Computed maximum shift of a host atom and maximum gap near the Fermi level for point defects in crystals that contain arsenic

We calculated the maximum shift of a host atom and maximum gap near the Fermi level of 17 point defects in crystals that contain arsenic with PBEsol, running the calculations in VASP. The table gathers the results.

\begin{tabular}{lrrrr}
\hline
crystal & crystal structure & defect & max. shift of a host atom (Å) & max. gap near the Fermi level (eV) \\
\hline
Al2AsPO8 & I-4 & O vacancy (site 4 of 4), cell of 23 atoms & 0.58 & 4.60 \\
NaAs3H2O9 & P-1 & H vacancy (site 2 of 2), cell of 29 atoms & 0.09 & 2.66 \\
Mg4AsBr3Cl2 & P-62m & Cl-on-Br antisite, cell of 30 atoms & 0.12 & 1.98 \\
Ga3AsP2 & P-4m2 & P-on-As antisite, cell of 24 atoms & 0.07 & 1.32 \\
Mg3As2 & P4\_2/nmc & Mg vacancy (site 3 of 3), cell of 39 atoms & 0.23 & 1.15 \\
MgSiAs2 & I-42d & Mg vacancy, cell of 31 atoms & 0.25 & 1.13 \\
Al4Sb3As & I-42m & Sb-on-As antisite, cell of 32 atoms & 0.15 & 0.96 \\
Ga3InAsP3 & Cm & In interstitial, cell of 33 atoms & 1.63 & 0.70 \\
Ga3In2As3P2 & Cm & As-on-Ga antisite (next to 2 As and 2 P), cell of 30 atoms & 0.14 & 0.41 \\
Al2Ga2InAs5 & R3m & As vacancy (next to 1 Ga and 3 In), cell of 29 atoms & 0.52 & 0.39 \\
Al4AsP3 & R3m & Al interstitial, cell of 49 atoms & 0.19 & 0.39 \\
Al3In2Sb3As2 & Cm & Al vacancy (site 1 of 3), cell of 29 atoms & 0.47 & 0.30 \\
B3AsP2 & P3m1 & B vacancy (next to 1 As and 3 P), cell of 23 atoms & 0.08 & 0.28 \\
Al8As5P3 & Pm & As vacancy (site 2 of 5), cell of 31 atoms & 0.42 & 0.27 \\
Ga7SbAs2P4 & Cm & Cu interstitial, cell of 29 atoms & 0.14 & 0.27 \\
Ga3B4As7 & R3m & Ga-on-B antisite (site 3 of 4), cell of 42 atoms & 0.36 & 0.25 \\
Al4Ga3As6P & R3m & As-on-Al antisite (site 1 of 4), cell of 42 atoms & 0.13 & 0.22 \\
\hline
\end{tabular}

If you look for a link between maximum gap near the Fermi level and maximum shift of a host atom here, you will not find a clear one. The largest maximum gap near the Fermi level belongs to the O vacancy in Al2AsPO8 (4.60 eV), the smallest to the As-on-Al antisite in Al4Ga3As6P (0.22 eV).